Here are 6 crystals of space group P-4m2 with their mean nearest-neighbour distance and degree of spin polarisation near the Fermi level. These values come from PBE calculations run in VASP 6.6.1.

| crystal | mean nearest-neighbour distance (Å) | degree of spin polarisation (%) |
|---|---|---|
| Fe2CuAuBi2 | 2.7212 | 53.2 |
| Fe2CuAuAs2 | 2.4910 | 50.1 |
| Fe2CuAuSb2 | 2.6806 | 49.1 |
| Fe2CuAuP2 | 2.3096 | 42.4 |
| MnFeNi4Pt2 | 2.5950 | 34.9 |
| Sc3V3Tl2C2 | 2.3083 | 6.6 |

In this set, Fe2CuAuBi2 has the highest degree of spin polarisation near the Fermi level, 53.2 %, and Sc3V3Tl2C2 the lowest, 6.6 %. On the whole, degree of spin polarisation near the Fermi level and mean nearest-neighbour distance rise together here. Where the degree of spin polarisation near the Fermi level is higher, the mean nearest-neighbour distance is usually larger as well. For Fe2CuAuAs2 and Fe2CuAuSb2, the degree of spin polarisation near the Fermi level is 50.1 % and 49.1 %, and the mean nearest-neighbour distance is 2.4910 Å and 2.6806 Å. Here the crystal with the higher degree of spin polarisation near the Fermi level has the smaller mean nearest-neighbour distance, against the tendency. In Fe2CuAuP2 42.4 %, Fe2CuAuAs2 50.1 %, Fe2CuAuSb2 49.1 %, Fe2CuAuBi2 53.2 %, one element is replaced by heavier members of the same group, and the degree of spin polarisation near the Fermi level shows no steady trend.